**Calculated effective electron mass and lattice parameter a for crystals of space group P-6m2**

Calculations with rVV10, performed in VASP, provide the effective electron mass and lattice parameter a of the 11 crystals of space group P-6m2 tabulated below.

```
crystal    electron mass (mₑ)  a (Å)
BeSnS2                   0.99   3.57
WMo3S8                   0.68   3.22
WMoTe4                   0.50   3.60
WMoSe2S2                 0.45   3.28
GaBP2                    0.36   3.64
Al2B2P3N                 0.28   3.44
ScGaIn2O6                0.22   3.44
AlGaIn2O6                0.21   3.34
LuGaIn2O6                0.19   3.52
YGaIn2O6                 0.19   3.56
Al2PN                    0.16   3.66
```

The lattice parameter a and the effective electron mass do not appear to be related in any systematic way for these crystals. Taken as a group, the 3 crystals that contain sulfur have a mean effective electron mass of 0.71 mₑ, against 0.26 mₑ for the rest of the table. The effective electron mass ranges from 0.16 mₑ for Al2PN to 0.99 mₑ for BeSnS2. The crystals BeSnS2 and YGaIn2O6 have nearly the same lattice parameter a (3.57 Å and 3.56 Å) but clearly different values of effective electron mass (0.99 mₑ and 0.19 mₑ). Not all of these crystals need exist in practice. Calculations of this kind cannot show whether they can be made, and some exist only on paper.